# Shear modulus and density of crystals of space group I-42m

The table lists shear modulus and density for 11 crystals of space group I-42m. We compute every value with r2SCAN, running GPAW.

| crystal | shear modulus (GPa) | density (g/cm³) |
|---|---|---|
| NaAlCd2Te4 | 11 | 4.714 |
| LiAlCd2Te4 | 14 | 4.906 |
| Be2GaCuS4 | 51 | 3.501 |
| Zn2InCuS4 | 32 | 4.465 |
| Cu2HgI4 | 9 | 5.860 |
| Zn2AlAgS4 | 29 | 4.019 |
| GaInAg2S4 | 18 | 4.757 |
| Cu2HgBr4 | 6 | 5.530 |
| Mg2AlCuTe4 | 18 | 4.424 |
| InCd2CuS4 | 21 | 4.751 |
| Cu2HgCl4 | 3 | 4.635 |

The table shows a clear tendency. Crystals whose density is higher mostly have a shear modulus that is lower. One exception shows up with LiAlCd2Te4 and Cu2HgCl4: LiAlCd2Te4 has the higher density (4.906 g/cm³ against 4.635 g/cm³), and still its shear modulus is higher, 14 GPa against 3 GPa. Among these crystals, 3 contain mercury. Their density averages 5.342 g/cm³, compared with 4.442 g/cm³ for the others.